Point defects in crystals that contain molybdenum: density of states near the Fermi level and change in volume per atom

Calculations with HISS, performed in the unnamed plane-wave code, yield the density of states near the Fermi level and change in volume per atom of the 11 point defects in crystals that contain molybdenum listed below.

```
crystal     crystal structure                      defect  DOS within 0.4 eV of the Fermi level (states/eV per atom)  change in volume (%)
HfNb3Mo2N6               P3m1                     16.7% O                                                      0.303                   4.0
MoP                   WC type  Sr-doped, cell of 36 atoms                                                      0.295                   3.6
Mo                        bcc                    3.12% Sr                                                      0.407                   1.9
MoP2                   Cmc2_1  Br-doped, cell of 36 atoms                                                      0.114                   1.5
Mo2C                    P-31m   B-doped, cell of 27 atoms                                                      0.450                   0.6
Mo3Sn                   Pm-3n  Bi-doped, cell of 32 atoms                                                      0.435                   0.5
Ir3Mo                P6_3/mmc  Pt-doped, cell of 24 atoms                                                      0.463                   0.3
Mo3Ge                   Pm-3n                     4.17% W                                                      0.373                   0.1
MoSi2                  I4/mmm   V-doped, cell of 27 atoms                                                      0.148                  −0.7
Al5Mo                  P6_322  Mn-doped, cell of 36 atoms                                                      0.161                  −1.1
TaMoN                  P4/nmm   V-doped, cell of 24 atoms                                                      0.219                  −1.2
```

No systematic dependence of the change in volume per atom on the density of states near the Fermi level can be discerned among the crystals listed. The density of states near the Fermi level ranges from 0.114 states/eV per atom for Br-doped MoP2 to 0.463 states/eV per atom for Pt-doped Ir3Mo.